# Calculated formation energies of crystals that contain nitrogen

For 17 crystals that contain nitrogen I computed the formation energies with SevenNet-0. The calculations were carried out in SevenNet 0.13.0, and the table summarizes the results. I obtained the mean atomic mass from the chemical formula alone, not from the calculations.

\begin{tabular}{lrr}
\hline
crystal & mean atomic mass (u) & formation energy (eV/atom) \\
\hline
ScGa3N4 (Pm-3m) & 38.8 & -0.5493 \\
AlB3Sb2N2 (P3m1) & 41.4 & 0.1482 \\
Ti2NbN3 (P-3m1) & 38.4 & -1.5117 \\
TiSi2GeN4O2 (P1) & 26.5 & -1.4269 \\
Mn6PtRuN2 (P4/mmm) & 65.4 & -0.2309 \\
Hf5N5O2 (C2/m) & 82.9 & -2.1473 \\
Fe2Co2N (P4/mmm) & 48.7 & -0.0296 \\
Nb4CN3 (Cmmm) & 53.2 & -0.8599 \\
AlGaInN3 (I4mm) & 42.3 & -0.2764 \\
Sc3Ga2N5 (C2/m) & 34.4 & -1.2148 \\
InBN2 (P3m1) & 38.4 & 0.1230 \\
TaW2N3 (P-6m2) & 98.4 & -0.4692 \\
Mg3N2 (R-3c) & 20.2 & -0.7448 \\
Ti4TaN5 (Immm) & 44.2 & -1.6567 \\
Hf2Ru3N5 (I4/mmm) & 73.0 & -0.3664 \\
Sc2GaIn3N6 (P4mm) & 49.0 & -0.5169 \\
ZrSi3Ge2N8 (C2) & 30.9 & -0.6835 \\
\hline
\end{tabular}

The formation energy ranges from -2.1473 eV/atom for Hf5N5O2 to 0.1482 eV/atom for AlB3Sb2N2. I see no systematic connection between the formation energy and the mean atomic mass in these data.

These calculations leave open whether each crystal can be made. Some of the structures exist only on paper.